For 9 crystals that contain germanium, we calculated band gaps with PBE+D3 as implemented in ABINIT 10.8.3, and the results are collected below. The geometries come from an earlier relaxation with PBEsol. The mean atomic mass simply comes from the formula and is not an output of the calculations.

| crystal | band gap (eV) | mean atomic mass (u) |
|---|---|---|
| ZnGeN2 (Pna2_1) | 1.83 | 41.51 |
| ZnGeN2 (P2_1/c) | 1.63 | 41.51 |
| ZnGeN2 (P3m1) | 0.00 | 41.51 |
| Si2Ge3SnN8 (Pm) | 2.22 | 36.06 |
| SiGe2SnO8 (Immm) | 1.97 | 35.00 |
| GeO2 (Ima2) | 3.64 | 34.88 |
| SiGeN2O (Cm) | 3.60 | 28.95 |
| SiGeO4 (Cmmm) | 2.96 | 27.45 |
| KLi3GeO4 (P-1) | 3.71 | 21.84 |

On the whole, a crystal with a higher mean atomic mass usually has a smaller band gap. Look at GeO2 and SiGeO4 to see that the rule is not strict: GeO2 has a higher mean atomic mass (34.88 u against 27.45 u), but a larger band gap (3.64 eV against 2.96 eV). If we split the table, the 3 crystals that contain zinc average 1.15 eV in band gap, the remaining ones 3.02 eV.